Results for films that contain sodium: minimum direct gap, electron affinity and ionisation energy

The table below lists the minimum direct gap, electron affinity and ionisation energy of 8 films that contain sodium, which I calculated with LDA in CP2K. I used structures that had been relaxed beforehand with r2SCAN.

| crystal | crystal structure | film | minimum direct gap (eV) | electron affinity (eV) | ionisation energy (eV) |
|---|---|---|---|---|---|
| NaCdSb(010) | Pnma | 7.1 Å | 0.524 | 3.954 | 4.35 |
| KNaTe(001) | Pnma | 13.9 Å | 1.729 | 2.012 | 3.74 |
| NaSbO3(11-20) | R-3 | 8.0 Å | 1.800 | 5.216 | 7.01 |
| Na4ZnCdS4(001) | I222 | 16.3 Å | 1.888 | 3.052 | 4.94 |
| Na3SbS4(001) | I-43m | 10.7 Å | 1.890 | 4.352 | 6.23 |
| NaIO4(001) | I4_1/a | 8.5 Å | 2.519 | 5.854 | 8.37 |
| Na3BrCl2(110) | I4/mmm | 11.4 Å | 4.540 | 2.343 | 6.83 |
| NaMgF3(001) | Pnma | 5.4 Å | 5.457 | 2.642 | 8.10 |

In terms of minimum direct gap, NaMgF3(001) was at the top with 5.457 eV and NaCdSb(010) at the bottom with 0.524 eV. Crystals with a larger minimum direct gap mostly had a higher ionisation energy as well. This did not hold for Na3SbS4(001) compared with NaSbO3(11-20). With a larger minimum direct gap of 1.890 eV against 1.800 eV, Na3SbS4(001) still had a lower ionisation energy, 6.23 eV against 7.01 eV. The 3 crystals that contain antimony had a mean minimum direct gap of 1.405 eV, against 3.227 eV for the rest.